Table of crystals of space group I-4m2 with maximum atomic spin moment, mean nearest-neighbour distance and formation energy

We tabulate the maximum atomic spin moment, mean nearest-neighbour distance and formation energy for 11 crystals of space group I-4m2. Every entry was calculated. The method is PBEsol, and the program is VASP 6.6.1.

| crystal | max. spin moment of an atom (μB) | mean nearest-neighbour distance (Å) | formation energy (eV/atom) |
|---|---|---|---|
| MnAuSb | 4.046 | 2.74 | 0.09 |
| MnPdSb | 3.917 | 2.66 | -0.16 |
| LiMnAgS2 | 3.863 | 2.50 | -0.35 |
| ErVO4 | 2.883 | 1.91 | -2.67 |
| Na2LaNdO4 | 2.830 | 2.38 | -2.73 |
| Li2FeCuO4 | 2.791 | 1.94 | -1.42 |
| La2Ti3CoO10 | 2.552 | 1.97 | -3.00 |
| CaCoNiAs2 | 0.640 | 2.48 | -0.66 |
| TaGaCu4O8 | 0.562 | 1.88 | -1.28 |
| Zn2CuO3 | 0.524 | 1.96 | -1.10 |
| Cu2PtRh | 0.194 | 2.64 | 0.01 |

Crystals with a larger mean nearest-neighbour distance mostly have a higher formation energy as well. This is a tendency, not a strict rule. La2Ti3CoO10 and TaGaCu4O8 go against this tendency. La2Ti3CoO10 has the larger mean nearest-neighbour distance, 1.97 Å against 1.88 Å. Yet its formation energy is lower, -3.00 eV/atom against -1.28 eV/atom.

Na2LaNdO4 and Li2FeCuO4 likewise go against the tendency. The mean nearest-neighbour distance of Na2LaNdO4 (2.38 Å) is larger than that of Li2FeCuO4 (1.94 Å). Even so, the formation energy of Na2LaNdO4 (-2.73 eV/atom) is lower than that of Li2FeCuO4 (-1.42 eV/atom). The largest mean nearest-neighbour distance belongs to MnAuSb, with 2.74 Å. The smallest belongs to TaGaCu4O8, with 1.88 Å.